Calculations with PBEsol in SIESTA 5.4.2 were carried out for 9 films with (100) faces. The table lists the resulting ionisation energy, electron affinity and minimum direct gap. The geometries used were taken from prior relaxations with PBE.

| crystal | crystal structure | film | ionisation energy (eV) | electron affinity (eV) | minimum direct gap (eV) |
|---|---|---|---|---|---|
| SrHfO3(100) | I4/mcm | 11.6 Å | 5.758 | 1.9 | 3.93 |
| KLi2PS4(100) | I-42m | 16.3 Å | 5.653 | 3.3 | 2.38 |
| SrCaTi2O6(100) | I-42m | 10.9 Å | 6.003 | 3.4 | 2.57 |
| Zn4CdSe5(100) | I-4m2 | 6.2 Å | 5.703 | 3.9 | 1.83 |
| TaNbO5(100) | Pmn2_1 | 5.8 Å | 6.034 | 3.9 | 2.36 |
| ZrTiO4(100) | C2/m | 10.3 Å | 5.849 | 3.9 | 2.04 |
| Al4Ga2Sb3As3(100) | – | 8 Å, Sb at the surface | 4.550 | 4.0 | 0.97 |
| AlIn2As2N(100) | Imm2 | 3.8 Å | 4.924 | 4.2 | 0.74 |
| Ge4Se5S3(100) | C2 | 10.2 Å | 5.576 | 4.3 | 1.26 |

The largest minimum direct gap in the table belonged to SrHfO3(100), at 3.93 eV, and the smallest to AlIn2As2N(100), at 0.74 eV. A larger minimum direct gap mostly went together with a smaller electron affinity.

The trend did not hold for SrCaTi2O6(100) compared with KLi2PS4(100). Although SrCaTi2O6(100) had the larger minimum direct gap (2.57 eV versus 2.38 eV), its electron affinity (3.4 eV) was larger than that of KLi2PS4(100) (3.3 eV). The mean minimum direct gap was 2.73 eV among the 4 crystals that contain oxygen and 1.44 eV among the rest.